### Crystals of space group P-3m1 compared by density of states near the Fermi level and Fermi velocity

We calculated the density of states near the Fermi level and Fermi velocity for 11 crystals of space group P-3m1, using PBEsol in FLEUR, and collected the results in the table that follows. Before any of this, the structures had been relaxed with a different method, PBE. The mean atomic mass isn't a result of the calculations. It follows directly from the formula.

| crystal | DOS within 0.2 eV of the Fermi level (states/eV per atom) | mean Fermi velocity (×10⁵ m/s) | mean atomic mass (u) |
|---|---|---|---|
| PdPt | 2.10 | 2.7 | 150.8 |
| Hf2CN | 0.30 | 5.4 | 95.7 |
| VMoTe2 | 0.60 | 2.8 | 100.5 |
| TiCrTe2 | 0.65 | 2.5 | 88.8 |
| VMoS2 | 0.74 | 4.4 | 52.8 |
| NbAlTe2 | 0.39 | 3.7 | 93.8 |
| Zr2CN | 0.34 | 4.8 | 52.1 |
| Ti2CN | 0.44 | 3.6 | 30.4 |
| AlAgTe2 | 0.18 | 4.9 | 97.5 |
| TaWN2 | 0.41 | 6.0 | 98.2 |
| LuNbTe2 | 0.46 | 3.1 | 130.8 |

If you run down the column, TaWN2 has the highest Fermi velocity at 6.0 ×10⁵ m/s, and TiCrTe2 has the lowest at 2.5 ×10⁵ m/s. If you sort by density of states near the Fermi level, the Fermi velocities tend to drop as you go, so a higher density of states near the Fermi level mostly goes with a lower Fermi velocity.

Compare VMoS2 with LuNbTe2. The density of states near the Fermi level is higher for VMoS2 (0.74 states/eV per atom against 0.46 states/eV per atom), but the Fermi velocity of VMoS2 is higher (4.4 ×10⁵ m/s against 3.1 ×10⁵ m/s). Averaged over the 4 crystals that contain nitrogen, the Fermi velocity is 5.0 ×10⁵ m/s. For the remaining ones it is 3.4 ×10⁵ m/s. The series Ti2CN 3.6 ×10⁵ m/s, Zr2CN 4.8 ×10⁵ m/s, Hf2CN 5.4 ×10⁵ m/s swaps a single element for the next one down its group, and the Fermi velocity goes up each time.